The following table covers 18 crystals that contain tantalum and gives their bulk modulus, elastic constant C11 and mean nearest-neighbour distance as calculated with LDA in VASP.

```
crystal           structure  bulk modulus (GPa)  C11 (GPa)  mean nearest-neighbour distance (Å)
NaTaSeS               P-6m2                83.7      175.0                                2.588
Na2TaNbO6                R3               146.3      263.3                                2.002
Ba2TaFeO6            P4/mmm               147.9      356.4                                2.121
NaTaSO2              P4/mmm               161.2      460.5                                2.212
TaAl2Ni               I-4m2               171.5      212.7                                2.652
TaP                   P-62m               176.9      220.2                                2.407
TaAs                 I4_1md               199.2      321.5                                2.584
TaNb              CsCl type               206.3      290.1                                2.826
K2TaNbO6             P4/mmm               211.5      471.5                                2.141
KTaO3      cubic perovskite               218.4      491.1                                2.145
NaTaO3     cubic perovskite               219.6      506.0                                2.125
LiTaO3     cubic perovskite               220.3      509.1                                2.117
LuTaSi2O8             I-4m2               238.8      454.1                                1.707
TiTaCo6              P4/mmm               276.0      397.7                                2.474
TaC                   P-62m               289.3      311.3                                2.145
Hf3TaC4               Pm-3m               291.8      624.6                                2.267
TaN                   P-62m               345.2      578.1                                2.069
TaMoC2                P-6m2               351.6      579.9                                2.191
```

Hf3TaC4 tops the table in elastic constant C11 with 624.6 GPa. NaTaSeS sits at the bottom with 175.0 GPa. In general, where the bulk modulus is higher, the elastic constant C11 is higher too. The trend fails for TaC against K2TaNbO6: TaC leads in bulk modulus (289.3 GPa against 211.5 GPa), but its elastic constant C11 is lower (311.3 GPa against 471.5 GPa). The pair of TaNb and NaTaSO2 likewise runs against the trend. Although TaNb has a higher bulk modulus (206.3 GPa, against 161.2 GPa), its elastic constant C11 is lower, at 290.1 GPa compared with 460.5 GPa for NaTaSO2. TaC and Hf3TaC4 share almost the same bulk modulus (289.3 GPa, 291.8 GPa) and still differ clearly in elastic constant C11 (311.3 GPa, 624.6 GPa).